## Table of band gap, volume per atom and density for crystals that contain selenium

Below you'll find 15 crystals that contain selenium with their band gap, volume per atom and density. These are calculated values. The method was SCAN, run in VASP. Unlike the other columns, the mean atomic mass is fixed by the formula.

| crystal | structure | band gap (eV) | volume per atom (Å³) | mean atomic mass (u) | density (g/cm³) |
|---|---|---|---|---|---|
| CaSeO4 | I4_1/a | 4.106 | 12.322 | 30.5 | 4.11 |
| ZnSe | rock salt | 0.000 | 18.683 | 72.2 | 6.41 |
| MgSe | NiAs type | 3.096 | 20.354 | 51.6 | 4.21 |
| AlInSe3 | Cm | 1.065 | 24.434 | 75.7 | 5.15 |
| KNbSe3 | cubic perovskite | 0.000 | 26.334 | 73.8 | 4.65 |
| Cd2SeS | R3m | 1.043 | 26.867 | 84.0 | 5.19 |
| CdSe | wurtzite | 0.989 | 28.680 | 95.7 | 5.54 |
| HgCdSe2 | P-4m2 | 0.000 | 28.890 | 117.7 | 6.77 |
| Cd4TeSe2S | Pm | 0.612 | 29.168 | 95.9 | 5.46 |
| Mg2TeSe | P-4m2 | 2.498 | 29.600 | 63.8 | 3.58 |
| Sn3Te2Se | P-3m1 | 0.000 | 30.198 | 115.1 | 6.33 |
| CdHgTeSe | Pmm2 | 0.000 | 31.672 | 129.9 | 6.81 |
| WSe3 | P6/mmm | 0.000 | 31.809 | 105.2 | 5.49 |
| Hg7Te5SeS | Cm | 0.000 | 32.096 | 153.8 | 7.96 |
| WSe3 | P-42_1m | 0.605 | 38.249 | 105.2 | 4.57 |

Crystals with a larger volume per atom mostly have a higher mean atomic mass as well. It is a tendency, not a strict rule. Mg2TeSe and Cd2SeS go against this. Mg2TeSe has the larger volume per atom, 29.600 Å³ against 26.867 Å³. Yet its mean atomic mass is lower, 63.8 u against 84.0 u.